Crystals that contain scandium, effective electron mass and effective hole mass

For 7 crystals that contain scandium I calculated the effective electron mass and effective hole mass with LDA, running the calculations in CP2K 2026.2. The table lists the results. The geometries were relaxed with PBEsol in a separate step before I ran these calculations. Note on the mean atomic mass: it is derived from the formula, not from the calculations.

| crystal | mean atomic mass (u) | electron mass (mₑ) | hole mass (mₑ) |
|---|---|---|---|
| LaSc2AlO6 (R3) | 35 | 1.1 | 1.981 |
| ScGaN2 (R-3m) | 36 | 0.5 | 0.652 |
| YScAl3N5 (Cm) | 28 | 0.4 | 0.584 |
| Sc2AlGaN4 (Cm) | 30 | 0.4 | 0.436 |
| Y3Sc2InN6 (Cm) | 46 | 0.3 | 0.555 |
| Sc2In3B3N8 (Pm) | 36 | 0.3 | 0.601 |
| ScGa3In2N6 (Cm) | 47 | 0.2 | 0.425 |

The effective hole mass is largest for LaSc2AlO6, at 1.981 mₑ, and smallest for ScGa3In2N6, at 0.425 mₑ. On the whole, a larger effective electron mass goes with a larger effective hole mass in this table. Against this tendency, the effective hole mass of Sc2AlGaN4 (0.436 mₑ) is smaller than that of Sc2In3B3N8 (0.601 mₑ), although Sc2AlGaN4 has a larger effective electron mass (0.4 mₑ against 0.3 mₑ).